**Band gap and maximum atomic spin moment of crystals of three elements**

For 8 crystals of three elements, the band gap and maximum atomic spin moment were calculated at the WC level using SIESTA. The results are collected in the following table. The crystal structures were relaxed beforehand with r2SCAN.

| crystal | band gap (eV) | max. spin moment of an atom (μB) |
|---|---|---|
| V4FeS8 (F-43m) | 0.000 | 3.312 |
| LiCoF4 (P2_1/c) | 0.000 | 3.077 |
| MnSe2O6 (P2_1/c) | 1.283 | 2.614 |
| NiCO3 (R-3c) | 1.518 | 1.544 |
| TiNiO3 (R-3) | 0.844 | 1.514 |
| Rb4MoS4 (P-43m) | 0.288 | 1.422 |
| Ta2CuO6 (P-42_1m) | 0.000 | 0.607 |
| Ta2CuO6 (Cmmm) | 0.000 | 0.003 |

Plotting the maximum atomic spin moment against the band gap for these entries gives no recognizable trend. The mean band gap is 0.729 eV over the 5 crystals that contain oxygen and 0.096 eV over the rest.

It is known that WC usually gives band gaps smaller than those measured.